## Computed density and volume per atom of selected crystals that contain phosphorus

Using PBE as implemented in SIESTA 5.4.2, the density and volume per atom of 16 crystals that contain phosphorus were calculated. The results are shown below. The mean atomic mass is not a result of the calculations but follows directly from the formula.

```
crystal	mean atomic mass (u)	density (g/cm³)	volume per atom (Å³)
Li2ZnCdP2 (P-4m2)	42.3	4.00	17.533
AlGa3P4 (R3m)	45.0	3.53	21.198
AlGa3SbP3 (R3m)	56.4	3.99	23.430
TiPN3 (Amm2)	24.2	3.06	13.097
Li3P (P6_3/mmc)	12.9	1.42	15.092
Ga2In2As3P (Pmm2)	78.1	4.96	26.169
Rb2Cd8As3P3 (P2/m)	86.7	5.32	27.073
AlGa2InP4 (Pm)	50.6	3.73	22.558
LiRu6P4 (P-6m2)	67.0	8.07	13.784
Nb4BPS2 (P-3m1)	59.7	6.55	15.143
Cu6AsP (P4/mmm)	60.9	7.99	12.648
Ta2NbCrP4 (Pmm2)	78.8	8.61	15.196
GaInAsP (Pmm2)	72.6	4.72	25.549
Ta2Nb2AsP3 (Pm)	89.4	9.03	16.441
In2SbP (R3m)	95.6	4.99	31.800
VPO4 (Cmcm)	24.3	3.68	10.982
```

Ta2Nb2AsP3 shows the highest density in the table (9.03 g/cm³), while the lowest belongs to Li3P (1.42 g/cm³). Where the mean atomic mass is higher, the density is mostly higher as well. In2SbP goes against this trend. Its mean atomic mass is higher than that of LiRu6P4, 95.6 u against 67.0 u. Yet its density is lower, 4.99 g/cm³ against 8.07 g/cm³. Even with heavier atoms, In2SbP ends up less dense than LiRu6P4, because its volume per atom of 31.800 Å³ exceeds the 13.784 Å³ of LiRu6P4. Since density is mean atomic mass over volume per atom, the larger volume decides the outcome. A further case of this kind is Ga2In2As3P compared with Nb4BPS2. Although Ga2In2As3P has the higher mean atomic mass of the two, at 78.1 u against 59.7 u, its density is lower, at 4.96 g/cm³ against 6.55 g/cm³. The lower density of Ga2In2As3P compared with Nb4BPS2 comes from its volume per atom, 26.169 Å³ against 15.143 Å³. This outweighs the heavier atoms of Ga2In2As3P, since density is simply mean atomic mass over volume per atom. For the 3 crystals in the table that contain niobium, the mean density comes to 8.06 g/cm³. The remaining crystals have a mean of 4.57 g/cm³. Ga2In2As3P and Ta2NbCrP4 have nearly the same mean atomic mass, 78.1 u and 78.8 u, but clearly different densities, 4.96 g/cm³ and 8.61 g/cm³. It is common for PBE to overestimate volumes slightly, which leads to densities that are slightly too low.